**Worked example: gap between filled and empty levels and defect formation energy of point defects in crystals that contain sulfur**

In the table that follows, each of 17 point defects in crystals that contain sulfur is listed with its gap between filled and empty levels and defect formation energy, as calculated in the unnamed code with PBE.

<table>
<tr><th>crystal</th><th>crystal structure</th><th>defect</th><th>gap between filled and empty levels (eV)</th><th>defect formation energy (eV)</th></tr>
<tr><td>Sn4TeSe2S5</td><td>Cm</td><td>S vacancy (site 3 of 4), cell of 23 atoms</td><td>0.314</td><td>0.938</td></tr>
<tr><td>WS2</td><td>–</td><td>W vacancy, sheet, cell of 35 atoms</td><td>0.263</td><td>6.517</td></tr>
<tr><td>LiAuS</td><td>Fddd</td><td>Li vacancy, cell of 23 atoms</td><td>0.000</td><td>2.648</td></tr>
<tr><td>ZrSnSe2S2</td><td>–</td><td>S-on-Se antisite, sheet, cell of 36 atoms</td><td>0.086</td><td>-0.162</td></tr>
<tr><td>Be3CdTe2S2</td><td>R3m</td><td>Te vacancy (site 2 of 2), cell of 31 atoms</td><td>0.341</td><td>4.210</td></tr>
<tr><td>BiSI</td><td>Pnma</td><td>S vacancy, cell of 23 atoms</td><td>1.559</td><td>1.265</td></tr>
<tr><td>Cd2SeS</td><td>P3m1</td><td>S vacancy, cell of 35 atoms</td><td>1.290</td><td>2.749</td></tr>
<tr><td>MgS</td><td>P3m1</td><td>S-on-Mg antisite (site 7 of 8), cell of 64 atoms</td><td>0.956</td><td>7.863</td></tr>
<tr><td>In8TeSeS6</td><td>Cm</td><td>Se-on-S antisite (site 4 of 4), cell of 32 atoms</td><td>1.190</td><td>0.100</td></tr>
<tr><td>ZnCdSeS</td><td>P3m1</td><td>S interstitial, cell of 37 atoms</td><td>0.755</td><td>1.012</td></tr>
<tr><td>MgZn3Hg2S6</td><td>Cm</td><td>Zn interstitial, cell of 25 atoms</td><td>0.811</td><td>1.138</td></tr>
<tr><td>Zn2Cd3S5</td><td>Cm</td><td>H interstitial, cell of 31 atoms</td><td>0.000</td><td>1.985</td></tr>
<tr><td>MgCd2Te2S</td><td>I-4m2</td><td>H interstitial, cell of 31 atoms</td><td>0.000</td><td>1.426</td></tr>
<tr><td>MgZnSeS</td><td>P3m1</td><td>Se vacancy (next to 4 Mg), cell of 47 atoms</td><td>1.230</td><td>3.668</td></tr>
<tr><td>Zn2SeS</td><td>P-4m2</td><td>Zn-on-Se antisite, cell of 32 atoms</td><td>1.174</td><td>3.591</td></tr>
<tr><td>Cr2CdS4</td><td>spinel</td><td>Cr-on-Cd antisite, cell of 28 atoms</td><td>0.000</td><td>0.789</td></tr>
<tr><td>Zr2Sn2SeS7</td><td>Cm</td><td>Zr vacancy (next to 5 S and 1 Se), cell of 23 atoms</td><td>0.697</td><td>5.527</td></tr>
</table>

The defect formation energy is highest for the S-on-Mg antisite in MgS, at 7.863 eV, and lowest for the S-on-Se antisite in ZrSnSe2S2, at -0.162 eV. In this set of crystals, knowing the gap between filled and empty levels tells us little about the defect formation energy.